## Crystals that contain silicon compared by volume per atom, density and density of states near the Fermi level

In this section we look at 10 crystals that contain silicon, whose volume per atom, density and density of states near the Fermi level were calculated with PBEsol in Quantum ESPRESSO and are given in the table below.

| crystal | volume per atom (Å³) | density (g/cm³) | DOS within 0.2 eV of the Fermi level (states/eV per atom) |
|---|---|---|---|
| Cu3Pd3Si2 (Pmmm) | 12.8 | 9.19 | 0.537 |
| Si3Ge5C2 (R3m) | 17.3 | 4.54 | 0.138 |
| LiPd2Si (Heusler) | 12.7 | 8.11 | 0.417 |
| Ti2NbVSi4 (Pmmm) | 14.1 | 5.18 | 0.552 |
| Pd4Si3Ge (Pm) | 14.9 | 8.13 | 0.244 |
| HfTa2SiC2 (P-3m1) | 13.3 | 12.37 | 0.580 |
| Hf2Si3Ge (C2) | 16.1 | 8.82 | 0.306 |
| Y2Re4SiGeC2 (Amm2) | 15.5 | 11.20 | 0.468 |
| HfCoNiSi2 (I-4m2) | 13.1 | 8.95 | 0.740 |
| SiSn (Cm) | 26.5 | 4.60 | 0.070 |

On the whole, crystals with a higher density of states near the Fermi level also tend to have a higher density, although the trend is not without exceptions. Ti2NbVSi4 is one case that doesn't fit. Its density of states near the Fermi level of 0.552 states/eV per atom is higher than the 0.306 states/eV per atom of Hf2Si3Ge. Its density of 5.18 g/cm³ is lower than the 8.82 g/cm³ of Hf2Si3Ge. If we separate out the 3 crystals that contain hafnium, their mean density comes to 10.05 g/cm³, compared with 7.28 g/cm³ for the others.